Calculated values of Poisson's ratio, minimum optical phonon frequency and Young's modulus for crystals of three elements

Calculations with PET-OMat-S, carried out in UPET 0.3.1, gave the Poisson's ratio, minimum optical phonon frequency and Young's modulus of 15 crystals of three elements shown in the table.

| crystal | Poisson's ratio | min. optical phonon at Γ (cm⁻¹) | Young's modulus (GPa) |
|---|---|---|---|
| Cu4GeTe5 (R-3m) | 0.34 | −38 | 63.66 |
| Pb5TeSe4 (R-3m) | 0.28 | 19 | 55.92 |
| In2HgS4 (I-4) | 0.26 | 48 | 39.20 |
| NiCuSn3 (P3m1) | 0.43 | 57 | 26.22 |
| NiCu2Sn (Pmmn) | 0.36 | 84 | 109.11 |
| AlCuPt (P3m1) | 0.35 | 87 | 130.71 |
| AlCuPt2 (I4/mmm) | 0.33 | 88 | 192.78 |
| AlW4S8 (F-43m) | 0.31 | 98 | 106.44 |
| Ni3IrRu4 (Fmm2) | 0.31 | 103 | 292.39 |
| FeNi6Pt (P4/mmm) | 0.30 | 116 | 231.97 |
| Co4Si3Ge (Pm) | 0.29 | 146 | 219.86 |
| MoSiGe (P4/nmm) | 0.19 | 147 | 314.34 |
| LiNbO3 (R-3) | 0.33 | 159 | 82.90 |
| TiMoSi2 (P-6m2) | 0.29 | 177 | 201.85 |
| NbCo2Ag (Heusler) | 0.38 | 178 | 137.53 |

- A tendency was seen for the minimum optical phonon frequency to be higher in crystals with a higher Young's modulus.
- For AlCuPt2 and LiNbO3, the relation was reversed: AlCuPt2 had the higher Young's modulus (192.78 GPa, compared with 82.90 GPa), yet its minimum optical phonon frequency (88 cm⁻¹) was lower than that of LiNbO3 (159 cm⁻¹).
- Grouping the crystals showed that the 3 that contain silicon had an average minimum optical phonon frequency of 157 cm⁻¹, while the remaining ones had an average of 83 cm⁻¹.
- Of the crystals in the table, NbCo2Ag had the highest minimum optical phonon frequency (178 cm⁻¹) and Cu4GeTe5 the lowest minimum optical phonon frequency (−38 cm⁻¹).

In the table, imaginary phonon frequencies were listed as negative numbers. Their presence showed that the structure was not stable in the form considered.